This table gives the net spin moment per atom and mean nearest-neighbour distance of 10 crystals of three elements. All values were calculated with LDA+U using SIESTA 5.4.2.

```
crystal                    net moment per atom (μB)  mean nearest-neighbour distance (Å)
MgCo2O3 (P3m1)                                 1.00                                 1.95
Na2FeO3 (Cmc2_1)                               0.00                                 1.92
MnSnO4 (Cmmm)                                  0.50                                 1.91
RbMnF3 (cubic perovskite)                      0.00                                 2.25
Ca3MnO4 (C2/m)                                 0.62                                 2.29
MnPbO4 (Cmmm)                                  0.51                                 1.93
VZnF5 (C2/c)                                   0.29                                 1.91
MgVF5 (C2/c)                                   0.29                                 1.91
V2Mn2O7 (C2/m)                                 0.91                                 1.79
Rb3CrH6 (I4/mmm)                               0.30                                 2.03
```

For these crystals, knowing the mean nearest-neighbour distance says little about the net spin moment per atom. I obtain the largest mean nearest-neighbour distance for Ca3MnO4, with 2.29 Å, and the smallest for V2Mn2O7, with 1.79 Å.